For 13 crystals of space group Pm-3, the table gives the densities as calculated with PET-OMat-S in UPET. The column of mean atomic mass needs no calculation. We read it off the formula.

| crystal | mean atomic mass (u) | density (g/cm³) |
|---|---|---|
| Cr6GaPb | 74 | 9.2 |
| V6SiSn | 57 | 6.6 |
| Mn6FePd | 61 | 8.8 |
| V6GaPb | 73 | 8.1 |
| V6SiGe | 51 | 6.4 |
| Ta6AlAg | 153 | 14.2 |
| CoPtW6 | 170 | 18.2 |
| CoPtMo6 | 104 | 11.4 |
| V6FeNi | 53 | 6.9 |
| Nb6SiPb | 99 | 9.0 |
| Cr6HgGe | 73 | 9.4 |
| Cr6CdGe | 62 | 8.0 |
| Nb6AlGa | 82 | 7.7 |

The density is highest for CoPtW6 and lowest for V6SiGe: 18.2 g/cm³ against 6.4 g/cm³. Where the mean atomic mass is higher, the density tends to be higher too. Compare Nb6AlGa and Mn6FePd. The mean atomic mass of Nb6AlGa is higher, 82 u against 61 u, but its density is lower: 7.7 g/cm³ against 8.8 g/cm³. The volume per atom explains the result. For Nb6AlGa it is 17.599 Å³, for Mn6FePd only 11.624 Å³. Since density is the mean atomic mass divided by this volume, Nb6AlGa ends up less dense even though its atoms weigh more. The trend fails for Nb6SiPb and Cr6HgGe too. Here Nb6SiPb carries the higher mean atomic mass (99 u against 73 u), while the density of Nb6SiPb, 9.0 g/cm³, is lower than the 9.4 g/cm³ of Cr6HgGe. Density divides the mean atomic mass by the volume per atom. For Nb6SiPb the volume is 18.191 Å³, for Cr6HgGe it is 12.956 Å³. This larger volume is why Nb6SiPb is the less dense of the two, even with its heavier atoms. On average, the density is 7.0 g/cm³ for the 4 crystals that contain vanadium and 10.7 g/cm³ for the others.